## Table of calculated density of states near the Fermi level and Fermi velocity for crystals that contain gold

Listed below are the density of states near the Fermi level and Fermi velocity of 7 crystals that contain gold, as calculated with LDA using SIESTA. Prior to these calculations, all structures had been relaxed with r2SCAN.

```json
[
  {"crystal": "AuPd", "structure": "R-3m", "DOS within 0.2 eV of the Fermi level (states/eV per atom)": 0.669, "mean Fermi velocity (×10⁵ m/s)": 4.9},
  {"crystal": "ZrAu2", "structure": "I4/mmm", "DOS within 0.2 eV of the Fermi level (states/eV per atom)": 0.582, "mean Fermi velocity (×10⁵ m/s)": 2.4},
  {"crystal": "Cu2AuSn", "structure": "Heusler", "DOS within 0.2 eV of the Fermi level (states/eV per atom)": 0.253, "mean Fermi velocity (×10⁵ m/s)": 11.3},
  {"crystal": "YNbCoAu", "structure": "Amm2", "DOS within 0.2 eV of the Fermi level (states/eV per atom)": 0.534, "mean Fermi velocity (×10⁵ m/s)": 3.4},
  {"crystal": "In2Au", "structure": "antifluorite", "DOS within 0.2 eV of the Fermi level (states/eV per atom)": 0.342, "mean Fermi velocity (×10⁵ m/s)": 11.8},
  {"crystal": "MnCoAuGe", "structure": "F-43m", "DOS within 0.2 eV of the Fermi level (states/eV per atom)": 0.957, "mean Fermi velocity (×10⁵ m/s)": 2.9},
  {"crystal": "Li2GaAu", "structure": "F-43m", "DOS within 0.2 eV of the Fermi level (states/eV per atom)": 0.294, "mean Fermi velocity (×10⁵ m/s)": 10.4}
]
```

- Of the crystals listed, MnCoAuGe has the highest density of states near the Fermi level (0.957 states/eV per atom) and Cu2AuSn the lowest density of states near the Fermi level (0.253 states/eV per atom).
- Where the density of states near the Fermi level is higher, the Fermi velocity is mostly lower.
- This trend is not followed by AuPd and ZrAu2. For AuPd, the density of states near the Fermi level is 0.669 states/eV per atom and the Fermi velocity is 4.9 ×10⁵ m/s, while for ZrAu2 they are 0.582 states/eV per atom and 2.4 ×10⁵ m/s. Thus the density of states near the Fermi level of AuPd is higher, but its Fermi velocity is higher.